### Band gap and volume per atom of crystals of space group R3m that contain phosphorus

For 9 crystals of space group R3m that contain phosphorus, the band gap and volume per atom were calculated with optB86b-vdW in VASP and collected in the table below.

```
crystal      band gap (eV)  volume per atom (Å³)
GaInP2                 0.6                 23.18
In2AsP                 0.0                 27.44
AlGaIn2As3P            0.0                 25.28
Al2PN                  0.0                 15.15
Cs4CdAsP               0.6                 45.34
K4CdAsP                0.7                 36.56
AlInP2                 1.4                 23.16
Al2In2As3P             0.5                 25.23
GeSnP2                 0.4                 27.17
```

Cs4CdAsP showed the largest volume per atom in the table (45.34 Å³), while the smallest volume per atom, 15.15 Å³, was found for Al2PN. No clear relation between the band gap and the volume per atom appeared in this table. For the 5 crystals that contain arsenic, the mean volume per atom came to 31.97 Å³. The remaining crystals averaged 22.16 Å³.